Calculated minimum optical phonon frequency and mean nearest-neighbour distance are given for 17 crystals of space group C2/m. The calculations used SevenNet-0+D3(BJ) and were run in SevenNet. The column of mean atomic mass is included for reference and is determined by composition alone.

\begin{tabular}{lrrr}
\hline
crystal & min. optical phonon at Γ (cm⁻¹) & mean atomic mass (u) & mean nearest-neighbour distance (Å) \\
\hline
BiSbTeSe2 & 30.01 & 123.26 & 2.867 \\
InSe & 31.84 & 96.90 & 2.664 \\
Sn2Se3S & 22.92 & 84.40 & 2.684 \\
InS & 41.59 & 73.44 & 2.567 \\
HfCd2SnO6 & -47.32 & 61.80 & 2.098 \\
Zr2Cd2P3Cl3 & 31.11 & 60.65 & 2.570 \\
LuGaO3 & 41.40 & 58.54 & 1.916 \\
AlSe & 91.99 & 52.98 & 2.449 \\
Sr2ScTaO6 & 52.74 & 49.71 & 2.112 \\
HfSiSn2O8 & 96.06 & 47.67 & 1.912 \\
ScInCu2O4 & 56.81 & 43.86 & 1.919 \\
AlInCu2O4 & 99.61 & 41.61 & 1.901 \\
WSiGe2O8 & 129.13 & 40.43 & 1.856 \\
ScGa2Cu3O6 & 50.54 & 39.25 & 1.895 \\
ScGaCu2O4 & 83.98 & 38.22 & 1.894 \\
Sc5GaN6 & 130.85 & 31.55 & 2.190 \\
AlInSi2O7 & 54.11 & 28.18 & 1.701 \\
\hline
\end{tabular}

The minimum optical phonon frequency ranges from −47.32 cm⁻¹ for HfCd2SnO6 to 130.85 cm⁻¹ for Sc5GaN6. The mean atomic mass and the minimum optical phonon frequency broadly move in opposite directions: a higher mean atomic mass usually comes with a lower minimum optical phonon frequency. A counterexample is AlSe against ScGa2Cu3O6: its mean atomic mass is higher (52.98 u against 39.25 u), but its minimum optical phonon frequency of 91.99 cm⁻¹ is higher than the 50.54 cm⁻¹ of ScGa2Cu3O6. HfCd2SnO6 (mean atomic mass 61.80 u) and Zr2Cd2P3Cl3 (mean atomic mass 60.65 u) are nearly matched in mean atomic mass. Their minimum optical phonon frequencies, −47.32 cm⁻¹ and 31.11 cm⁻¹, are not.

Phonon frequencies are tabulated with imaginary values given a negative sign. Where a negative frequency appears, the structure is not stable in the form considered.